## Crystals of space group Pmm2: density of states near the Fermi level and Fermi velocity

ABINIT 10.8.3 calculations at the WC level provide the density of states near the Fermi level and Fermi velocity listed here for 6 crystals of space group Pmm2. r2SCAN was used beforehand to relax the crystal structures. The mean atomic mass is not a calculated result but follows from the formula.

| crystal | DOS within 0.2 eV of the Fermi level (states/eV per atom) | mean Fermi velocity (×10⁵ m/s) | mean atomic mass (u) |
|---|---|---|---|
| PtIrW2 | 0.486 | 5.4 | 188.7 |
| CuPtW2 | 0.536 | 4.0 | 156.6 |
| CoPtW2 | 0.587 | 4.4 | 155.4 |
| PtRuW2 | 0.779 | 4.2 | 166.0 |
| IrRu3 | 0.817 | 5.8 | 123.9 |
| RhRu3 | 0.900 | 5.0 | 101.5 |

Density of states near the Fermi level and mean atomic mass tend to move in opposite directions here: a higher mean atomic mass mostly comes with a lower density of states near the Fermi level. Not every pair follows this. For PtRuW2, the mean atomic mass is higher than for CuPtW2 (166.0 u against 156.6 u), but the density of states near the Fermi level is higher (0.779 states/eV per atom against 0.536 states/eV per atom). Of all entries, RhRu3 has the highest density of states near the Fermi level, at 0.900 states/eV per atom, and PtIrW2 the lowest, at 0.486 states/eV per atom. Density of states near the Fermi level averages 0.832 states/eV per atom among the 3 crystals that contain ruthenium and 0.536 states/eV per atom among the others.